Crystals that contain aluminium: minimum direct gaps

The table below lists the minimum direct gaps of 13 crystals that contain aluminium, calculated with PBE in Quantum ESPRESSO. The crystal structures were relaxed beforehand with LDA. The mean atomic mass follows from the formula alone and is not computed.

| crystal | structure | minimum direct gap (eV) | mean atomic mass (u) |
|---|---|---|---|
| YAlO3 | P3m1 | 3.3 | 33 |
| ZnAlBS4 | I-4 | 3.1 | 33 |
| AlP | zinc blende | 3.4 | 29 |
| ZnAlBiS4 | I-4 | 1.9 | 61 |
| Ba2TaAlO6 | P4/mmm | 1.3 | 58 |
| Ca2TaAlO6 | P4/mmm | 2.4 | 38 |
| AlGa3P4 | Cm | 1.5 | 45 |
| ZnAlGaS4 | I-4 | 3.0 | 41 |
| Sc2AlInN4 | P2/m | 1.5 | 36 |
| ScAlInN3 | P3m1 | 2.3 | 38 |
| AlGaIn2O6 | R3 | 2.6 | 42 |
| TaAlPb2O6 | P4/mmm | 1.5 | 72 |
| ZnAlInS4 | I-4 | 2.4 | 48 |

As a rule, though not without exception, a crystal with a higher mean atomic mass has a smaller minimum direct gap. Compare ZnAlInS4 and Sc2AlInN4: the mean atomic mass is 48 u for ZnAlInS4 and 36 u for Sc2AlInN4, so ZnAlInS4 has the higher mean atomic mass. Its minimum direct gap, however, is larger: 2.4 eV against 1.5 eV. Likewise, AlGaIn2O6 has a higher mean atomic mass than ScAlInN3, 42 u against 38 u, while the minimum direct gap of AlGaIn2O6 is larger than that of ScAlInN3, 2.6 eV against 2.3 eV. Reading down the minimum direct gap column, the largest value is that of AlP, 3.4 eV, and the smallest value is that of Ba2TaAlO6, 1.3 eV.

These results say nothing about whether each crystal can be made, and some of the crystals are known only from calculations.